The density and volume per atom shown here for 6 crystals of two elements come from optB88-vdW calculations run in SIESTA. The mean atomic mass is not a calculated result but follows from the formula.

```
crystal           density (g/cm³)  mean atomic mass (u)  volume per atom (Å³)
KBr (rock salt)               2.7                  59.5                  35.9
Na2B (P4/mmm)                 1.4                  18.9                  22.5
PtSb (NiAs type)             11.8                 158.4                  22.4
TaTe (CsCl type)             12.3                 154.3                  20.8
ZrB (Pmmm)                    6.1                  51.0                  14.0
AlN (rock salt)               3.8                  20.5                   9.0
```

Crystals with a higher mean atomic mass mostly have a higher density as well. KBr and ZrB go against this tendency. The mean atomic mass of KBr is higher (59.5 u against 51.0 u), but its density is lower (2.7 g/cm³ against 6.1 g/cm³). More room per atom explains why KBr is less dense than ZrB even with heavier atoms. Its volume per atom is 35.9 Å³, compared with 14.0 Å³ for ZrB, and density is mean atomic mass divided by volume per atom. Density ranges from 1.4 g/cm³ for Na2B to 12.3 g/cm³ for TaTe.